**Computed net spin moments per atom for crystals that contain niobium**

The table lists the net spin moments per atom of 10 crystals that contain niobium, calculated with PBEsol in the unnamed code. The mean atomic mass is not a calculated result but follows directly from the formula.

<table>
<tr><th>crystal</th><th>structure</th><th>mean atomic mass (u)</th><th>net moment per atom (μB)</th></tr>
<tr><td>NbVC2</td><td>P-6m2</td><td>41.97</td><td>0.12</td></tr>
<tr><td>NbFeO4</td><td>P2/c</td><td>35.46</td><td>0.83</td></tr>
<tr><td>NbMnSi2</td><td>P2_1</td><td>51.00</td><td>0.26</td></tr>
<tr><td>TiNb2VO8</td><td>Immm</td><td>34.38</td><td>0.20</td></tr>
<tr><td>Nb2VC</td><td>P6_3/mmc</td><td>62.19</td><td>0.36</td></tr>
<tr><td>TaNb2Co7Mo3</td><td>R3m</td><td>82.09</td><td>0.01</td></tr>
<tr><td>NbMoO5</td><td>Amm2</td><td>38.41</td><td>0.08</td></tr>
<tr><td>Nb3VO8</td><td>Cmmm</td><td>38.14</td><td>0.25</td></tr>
<tr><td>Nb4CrN5</td><td>I4/mmm</td><td>49.37</td><td>0.27</td></tr>
<tr><td>Dy2TaNbO8</td><td>P2</td><td>60.57</td><td>0.83</td></tr>
</table>

Within this set, knowing the net spin moment per atom of a crystal says little about its mean atomic mass.